We calculated the density of states near the Fermi level and work function of 11 films with (100) faces. The method was PBEsol, and the program was GPAW.

| crystal | crystal structure | film | DOS within 0.2 eV of the Fermi level (states/eV per atom) | work function (eV) |
|---|---|---|---|---|
| Pd2Pt3(100) | – | 8 Å, Pd at the surface | 1.7 | 5.30 |
| Ni3CuPd2(100) | – | 13 Å, Cu at the surface | 1.4 | 4.96 |
| Ta2Pt6Si3Ge(100) | – | 7 Å, Ta at the surface | 0.5 | 4.68 |
| Ni2SiGe(100) | P2_1 | 13.7 Å | 0.4 | 4.65 |
| HfGeTe(100) | P4/nmm | 9.6 Å | 0.3 | 4.41 |
| MgMnGe(100) | P4/nmm | 9.6 Å | 0.7 | 4.31 |
| AlSb(100) | I-4m2 | 5.4 Å | 0.3 | 4.28 |
| Ta7Ru2W5(100) | – | 11 Å, Ru at the surface | 0.9 | 4.06 |
| Ti2GaSeS2(100) | C2 | 10.6 Å | 0.7 | 3.91 |
| CoMo2S4(100) | C2/m | 16.6 Å | 0.6 | 3.88 |
| CaMnSi(100) | P4/nmm | 9.7 Å | 0.7 | 3.39 |

Of all crystals here, Pd2Pt3(100) has the largest work function. Its value is 5.30 eV. The smallest work function belongs to CaMnSi(100), with 3.39 eV. We see no clear link between the work function and the density of states near the Fermi level in these data.